**Lattice parameter b, transverse speed of sound and Poisson's ratio of crystals of space group C2/m that contain selenium**

For each of 6 crystals of space group C2/m that contain selenium, the lattice parameter b, transverse speed of sound and Poisson's ratio were calculated using LDA as implemented in CP2K, and the results are collected in the following table.

| crystal | b (Å) | transverse speed of sound (km/s) | Poisson's ratio |
|---|---|---|---|
| GeSn2Te2Se2 | 4.0138 | 1.590 | 0.36 |
| GeSn2Se4 | 3.8795 | 1.764 | 0.34 |
| Pb7TeSe6 | 4.2830 | 1.952 | 0.26 |
| Sn7TeSe6 | 4.2096 | 2.250 | 0.26 |
| Ge7TeSe6 | 3.9463 | 2.919 | 0.19 |
| Ca5SeS4 | 3.9871 | 3.830 | 0.22 |

The values of Poisson's ratio span the interval between 0.19, for Ge7TeSe6, and 0.36, for GeSn2Te2Se2. There is a general tendency for the transverse speed of sound to decrease as the Poisson's ratio increases. A comparison of Ca5SeS4 and Ge7TeSe6 runs against this tendency. Ca5SeS4 has the higher Poisson's ratio of the two (0.22 against 0.19), while its transverse speed of sound (3.830 km/s) is higher than that of Ge7TeSe6 (2.919 km/s).